Computed mean nearest-neighbour distance and surface energy of films with (010) faces

This table covers 12 films with (010) faces. For each crystal it gives mean nearest-neighbour distance and surface energy, as calculated with Stillinger-Weber in LAMMPS.

| crystal | crystal structure | film | mean nearest-neighbour distance (Å) | surface energy (J/m²) |
|---|---|---|---|---|
| Cd3Se2S(010) | Imm2 | 19.1 Å | 2.562 | 0.80 |
| Cd4SeS3(010) | Cm | 10.6 Å | 2.537 | 0.88 |
| ZnHg3Te2Se2(010) | Cm | 10.9 Å | 2.599 | 0.52 |
| ZnCdSeS(010) | Pmc2_1 | 21.1 Å | 2.444 | 0.82 |
| Hg6Te5Se(010) | Cm | 20.5 Å | 2.730 | 0.43 |
| ZnCd3Te2Se2(010) | Cm | 11.1 Å | 2.600 | 0.66 |
| Zn2CdSe2S(010) | Cm | 8.1 Å | 2.424 | 0.93 |
| Cd2Hg3Te3Se2(010) | Cm | 9.2 Å | 2.682 | 0.53 |
| Cd2TeSe(010) | Pmn2_1 | 8.9 Å | 2.668 | 0.62 |
| Hg3SeS2(010) | Cm | 19.0 Å | 2.552 | 0.60 |
| ZnCd2SeS2(010) | Imm2 | 6.1 Å | 2.437 | 0.93 |
| Cd5Se2S3(010) | Cm | 8.5 Å | 2.545 | 0.85 |

Averaged over the 4 crystals that contain mercury, the surface energy is 0.52 J/m². Averaged over the others, it is 0.81 J/m². The table shows a tendency. As the surface energy grows, the mean nearest-neighbour distance mostly falls. Compare ZnCd3Te2Se2(010) with Hg3SeS2(010). The surface energy of ZnCd3Te2Se2(010) is higher: 0.66 J/m² against 0.60 J/m². The mean nearest-neighbour distance of ZnCd3Te2Se2(010) is larger: 2.600 Å against 2.552 Å.